**Elastic constant C11, elastic constant C33 and minimum optical phonon frequency calculated for crystals that contain sulfur**

For each of 9 crystals that contain sulfur, the following table gives the elastic constant C11, elastic constant C33 and minimum optical phonon frequency as calculated with PET-OMat-S in UPET 0.3.1.

\begin{tabular}{lrrrr}
\hline
crystal & structure & C11 (GPa) & C33 (GPa) & min. optical phonon at Γ (cm⁻¹) \\
\hline
Zn2Hg2TeS3 & P3m1 & 62.58 & 97.19 & 13.56 \\
Cd4Te2SeS & P3m1 & 59.96 & 67.92 & 25.01 \\
NaLiS2 & P6\_3/mmc & 22.56 & 70.43 & 25.51 \\
Cs2BaZrS4 & P-3m1 & 42.68 & 45.65 & 26.87 \\
MgCd2CuS4 & P3m1 & 78.03 & 90.33 & 35.69 \\
TiWPS & P-6m2 & 148.14 & 198.93 & 59.77 \\
Ga2FeS4 & P-42m & 73.20 & 64.71 & 94.89 \\
KTaSO2 & P4mm & 173.58 & 59.45 & 113.34 \\
Al2CS & P3m1 & 218.66 & 152.03 & 150.78 \\
\hline
\end{tabular}

At the upper end of the range of minimum optical phonon frequency lies Al2CS with 150.78 cm⁻¹, and at the lower end Zn2Hg2TeS3 with 13.56 cm⁻¹. Crystals with a higher elastic constant C11 tend to have a higher minimum optical phonon frequency as well. This does not hold for Zn2Hg2TeS3 compared with NaLiS2. With a higher elastic constant C11, 62.58 GPa versus 22.56 GPa, Zn2Hg2TeS3 nonetheless has a lower minimum optical phonon frequency, 13.56 cm⁻¹ versus 25.51 cm⁻¹.